Electron affinity, band gap and ionisation energy of films that contain indium

Here are 7 films that contain indium, each with its electron affinity, band gap and ionisation energy as calculated with PBEsol+D3 in SIESTA. All structures had been relaxed with PBEsol before these calculations.

```
crystal         crystal structure    film  electron affinity (eV)  band gap (eV)  ionisation energy (eV)
AlIn3P4(11-20)               P3m1   4.1 Å                   3.521          2.025                     5.5
InAgS2(110)                 I-42d   4.1 Å                   3.913          2.169                     6.1
AlGaInSb3(100)               Imm2  11.1 Å                   3.995          0.497                     4.5
GaIn3N4(11-20)                R3m   8.6 Å                   4.566          0.498                     5.1
LiInF4(010)                  Pbcn   5.9 Å                   4.593          4.553                     9.1
AlInO3(11-20)                 R3c   7.7 Å                   4.826          1.792                     6.6
GaInO3(001)                  C2/m  11.8 Å                   5.900          0.541                     6.4
```

The largest band gap belongs to LiInF4(010) (4.553 eV), the smallest band gap to AlGaInSb3(100) (0.497 eV). The ionisation energy mostly goes up with the band gap. AlIn3P4(11-20) and GaInO3(001) go against this. AlIn3P4(11-20) has the larger band gap (2.025 eV against 0.541 eV), yet its ionisation energy is lower (5.5 eV against 6.4 eV).